# Exercise: density, mean nearest-neighbour distance and minimum direct gap for a set of crystals of space group P4mm

For this exercise, the density, mean nearest-neighbour distance and minimum direct gap of 10 crystals of space group P4mm were calculated with LDA, using CP2K, and collected in the table below.

| crystal | density (g/cm³) | mean nearest-neighbour distance (Å) | minimum direct gap (eV) |
|---|---|---|---|
| CaZrI2O2 | 5.44 | 2.4895 | 2.2 |
| Na2Mg2CS | 2.18 | 2.3967 | 1.1 |
| Y2ScInN4 | 6.35 | 2.2592 | 0.2 |
| MgCdPb2O4 | 7.63 | 2.1541 | 1.4 |
| Y2ScGaN4 | 5.89 | 2.1471 | 0.2 |
| Ti2SnPb3O9 | 8.61 | 2.0124 | 2.2 |
| ZnGeO2 | 5.08 | 1.9888 | 1.8 |
| CaTi2PbO6 | 6.28 | 1.9837 | 2.7 |
| PbTiO3 | 8.30 | 1.9815 | 2.0 |
| ZrTiGe2O6 | 5.07 | 1.9633 | 2.3 |

In this table, the mean nearest-neighbour distance and the density showed no clear relation to each other. The 4 crystals that contain lead had a mean density of 7.71 g/cm³, against 5.00 g/cm³ for the rest.